For this table we took 17 crystals that contain boron and ran PET-OMat-S calculations in UPET to get their mean nearest-neighbour distance and density. The mean atomic mass column came from the formulas, not from the calculations.

```
crystal	structure	mean atomic mass (u)	mean nearest-neighbour distance (Å)	density (g/cm³)
Sc2GaBBi4	P3m1	125.80	2.692	6.5
TiB	P4/mmm	29.34	2.421	4.6
AlIn2BSb2As2	Cmm2	82.60	2.401	5.2
Ga2InBAs4	P3m1	70.60	2.368	5.2
Al2BP3	I-4m2	26.28	2.215	2.5
InBP2	R3m	46.89	2.128	4.3
CoPdB	Ima2	58.72	2.127	9.4
AlInB10As12	Cm	47.87	2.118	5.0
AlInB6Sb4P4	Cm	51.10	2.069	4.8
Zr2TaMoB8	Pmmm	45.49	2.027	7.9
YScB2N4	P2/m	26.44	1.858	4.3
AlBSbN	R3m	43.39	1.854	4.8
GaB3P2N2	Amm2	24.01	1.769	3.7
Ni2BC	Cc	35.05	1.769	7.0
HfB12	Fm-3m	23.71	1.756	5.1
ScInBN3	P-3m1	35.43	1.740	4.5
ScB3N4	Amm2	16.68	1.591	3.4
```

Of all the crystals, Sc2GaBBi4 had the largest mean nearest-neighbour distance, 2.692 Å, and ScB3N4 had the smallest mean nearest-neighbour distance, 1.591 Å. We saw mean atomic mass follow mean nearest-neighbour distance in the main, so that a larger mean nearest-neighbour distance usually went with a higher mean atomic mass.

Take TiB and AlInB6Sb4P4. TiB had a larger mean nearest-neighbour distance (2.421 Å vs. 2.069 Å) but a lower mean atomic mass (29.34 u vs. 51.10 u), which went against the trend. Another case like that was Al2BP3 versus Zr2TaMoB8. The mean nearest-neighbour distance of Al2BP3 came out at 2.215 Å and that of Zr2TaMoB8 at 2.027 Å, so Al2BP3 was ahead there, but the mean atomic mass of Al2BP3 was lower at 26.28 u, compared with 45.49 u for Zr2TaMoB8. The mean nearest-neighbour distance alone did not settle the mean atomic mass. TiB at 2.421 Å and AlIn2BSb2As2 at 2.401 Å were close in mean nearest-neighbour distance, yet their mean atomic masses were 29.34 u and 82.60 u.